The table lists the maximum atomic spin moment and gap between filled and empty levels of 8 point defects in crystals that contain tin. All values were calculated with mBJ in VASP. Structural relaxation was done separately, using PBEsol.

| crystal | crystal structure | defect | max. spin moment of an atom (μB) | gap between filled and empty levels (eV) |
|---|---|---|---|---|
| HfSnO4 | Cmmm | 25% N, −0.8% biaxial strain in the (010) plane | 0.594 | 3.1 |
| SnF2 | P4_12_12 | 25% In | 0.567 | 2.7 |
| Si4SnC5 | I-4 | Si vacancy, cell of 29 atoms | 0.412 | 1.2 |
| GeSnO4 | Pmn2_1 | Sn vacancy, cell of 23 atoms | 0.782 | 1.1 |
| Mg2GeSnO6 | R3 | Bi-doped, cell of 40 atoms | 0.189 | 0.9 |
| Ge3Sn3N8 | R-3m | Ge vacancy (6-fold site), cell of 27 atoms | 0.486 | 0.0 |
| MgCdSn2O6 | R3 | In-doped, cell of 40 atoms | 0.130 | 0.0 |
| Mg3ZnSn2O8 | R-3m | Al-doped, cell of 28 atoms | 0.182 | 0.0 |

There is a tendency for maximum atomic spin moment and gap between filled and empty levels to move in the same direction. Crystals with a larger maximum atomic spin moment mostly show a larger gap between filled and empty levels. An example against the trend is the Sn vacancy in GeSnO4. Its maximum atomic spin moment of 0.782 μB exceeds the 0.567 μB of SnF2 with 25% In. Its gap between filled and empty levels of 1.1 eV is nonetheless smaller than that of SnF2 with 25% In, which is 2.7 eV. The tendency also fails for the Ge vacancy in Ge3Sn3N8 compared with Bi-doped Mg2GeSnO6. The maximum atomic spin moment is 0.486 μB for the Ge vacancy in Ge3Sn3N8 and 0.189 μB for Bi-doped Mg2GeSnO6, so the Ge vacancy in Ge3Sn3N8 has the larger maximum atomic spin moment. The gap between filled and empty levels is 0.0 eV for the Ge vacancy in Ge3Sn3N8 and 0.9 eV for Bi-doped Mg2GeSnO6, so that of the Ge vacancy in Ge3Sn3N8 is smaller. 3 crystals in the table contain magnesium. Their mean maximum atomic spin moment is 0.167 μB. The remaining crystals average 0.568 μB.